### Calculated effective hole mass and effective electron mass of crystals of space group P-4m2

The table gives the effective hole mass and effective electron mass calculated for 18 crystals of space group P-4m2. The calculations were performed with FLEUR at the PBE level. All calculations were performed on geometries previously relaxed with PBEsol. No calculation is involved in the mean atomic mass, which is fixed by the formula of each compound.

```
crystal      hole mass (mₑ)  electron mass (mₑ)  mean atomic mass (u)
InAlSb2                0.09                0.04                  96.3
AlInAs2                0.12                0.06                  72.9
Al2Ga2SbAs3            0.14                0.07                  67.5
Cd2TeS                 0.18                0.07                  96.1
ZnCdTe2                0.17                0.08                 108.2
ZnHgS2                 0.19                0.08                  82.5
GaInP2                 0.17                0.09                  61.6
Zn2TeS                 0.24                0.13                  72.6
MgZnTe2                0.29                0.14                  86.2
InBN2                  0.31                0.16                  38.4
Mg2TeS                 0.60                0.25                  52.1
GeSiC2                 0.41                0.31                  31.2
Be2TeSe                0.31                0.33                  56.1
HfSnN2F2               1.62                0.34                  60.5
ZnBeS2                 0.45                0.41                  34.6
KTiCuN2                1.47                0.46                  35.7
CsTiCuN2               1.30                0.57                  54.5
ZrHfN2F2               1.52                1.24                  56.0
```

The largest effective hole mass in the table is found for HfSnN2F2 (1.62 mₑ), and the smallest for InAlSb2 (0.09 mₑ). On the whole, crystals with a larger effective electron mass are found to have a larger effective hole mass.

A deviation is observed for CsTiCuN2 compared with HfSnN2F2. Its effective electron mass is larger (0.57 mₑ against 0.34 mₑ), but its effective hole mass (1.30 mₑ) is smaller than that of HfSnN2F2 (1.62 mₑ). When the crystals are grouped, the 5 that contain nitrogen show a mean effective hole mass of 1.24 mₑ, while the remainder show 0.26 mₑ.